A look at volume per atom and formation energy in crystals of four elements

Using UPET and PET-OMat-S, we calculated the volume per atom and formation energy for 10 crystals of four elements, and the table shows the results. The mean atomic mass is not a calculated result. It follows directly from each crystal's formula.

```
crystal             volume per atom (Å³)  formation energy (eV/atom)  mean atomic mass (u)
Li5MoP2N (P4/mmm)                 12.523                      −0.514                    23
MgZn3C4N8 (C2)                    13.791                      −0.270                    24
Sc2CoSiN4 (P-6m2)                 11.549                      −0.789                    29
AlGa2In3N6 (Cm)                   13.566                      −0.352                    50
CoCu2SnS4 (Fmm2)                  19.765                      −0.326                    54
GaBSbAs (Pmm2)                    21.120                       0.178                    69
GaIn3As3P (R3m)                   27.436                      −0.223                    84
GeSn4Te2S3 (R3m)                  27.208                      −0.292                    90
Sc2Hf2Cu3Ag (I4mm)                17.910                      −0.148                    93
InNiPdSb (Pmn2_1)                 18.656                      −0.294                   100
```

Of all the crystals here, GaIn3As3P has the largest volume per atom (27.436 Å³) and Sc2CoSiN4 the smallest (11.549 Å³). Crystals with a larger volume per atom tend to have a higher formation energy as well, though not in every case. Not every crystal fits. CoCu2SnS4 has a volume per atom of 19.765 Å³ and MgZn3C4N8 one of 13.791 Å³, so the volume per atom of CoCu2SnS4 is larger. Yet the formation energy of CoCu2SnS4 is lower: −0.326 eV/atom against −0.270 eV/atom. Averaged over the 4 crystals that contain nitrogen, the volume per atom is 12.857 Å³. Averaged over all the others, it is 22.016 Å³.